# Point defects in crystals that contain nitrogen: calculated density of states near the Fermi level, change in volume per atom and distance to the site's neighbours

Below are 7 point defects in crystals that contain nitrogen with their density of states near the Fermi level, change in volume per atom and distance to the site's neighbours, as calculated using VASP 6.6.1 with PBE.

| crystal | crystal structure | defect | DOS within 0.4 eV of the Fermi level (states/eV per atom) | change in volume (%) | mean distance to neighbours (Å) |
|---|---|---|---|---|---|
| VWN2 | P-6m2 | 25% O | 0.389 | 9.402 | 2.3405 |
| ScN | rock salt | 25% C | 0.252 | 2.761 | 2.2797 |
| ZrN | rock salt | 25% C | 0.294 | 1.833 | 2.3122 |
| TiWCN | P3m1 | 25% Ta | 0.377 | 1.149 | 2.2055 |
| Hf4TiN5 | R-3m | 6.67% C | 0.327 | 0.480 | 2.1879 |
| HfN | NiAs type | 5.56% Zr, −3% biaxial strain in the (0001) plane | 0.275 | 0.035 | 2.2600 |
| NbN | WC type | 12.5% Ta | 0.118 | 0.031 | 2.2255 |

As a general tendency, a larger change in volume per atom goes with a larger distance to the site's neighbours in this table. One exception: TiWCN with 25% Ta has the larger change in volume per atom (1.149 % against 0.035 % for HfN with 5.56% Zr), yet its distance to the site's neighbours (2.2055 Å) is smaller than that of HfN with 5.56% Zr (2.2600 Å). Of all entries, VWN2 with 25% O has the largest distance to the site's neighbours at 2.3405 Å, while Hf4TiN5 with 6.67% C has the smallest at 2.1879 Å.